For 8 crystals of space group P2/m that contain molybdenum we compute the Fermi velocity and lattice parameter b with r2SCAN in the unnamed plane-wave code. The table gives the values.

```
crystal  mean Fermi velocity (×10⁵ m/s)  b (Å)
NbMo3                              7.53  4.500
TiNbMo2                            4.03  4.397
LuVMo2                             3.82  4.246
AgMo3                              4.01  4.478
HfNbMo2                            4.54  4.450
TaWMo2                             7.77  4.485
MgNbMo2                            4.18  4.596
ScVMo2                             4.00  4.317
```

The Fermi velocity and the lattice parameter b tend to move together: where the Fermi velocity is higher, the lattice parameter b is usually larger too. A comparison of TaWMo2 and MgNbMo2 runs against this tendency. TaWMo2 has the higher Fermi velocity of the two (7.77 ×10⁵ m/s against 4.18 ×10⁵ m/s), while its lattice parameter b (4.485 Å) is smaller than that of MgNbMo2 (4.596 Å). The Fermi velocity is highest for TaWMo2, at 7.77 ×10⁵ m/s, and lowest for LuVMo2, at 3.82 ×10⁵ m/s.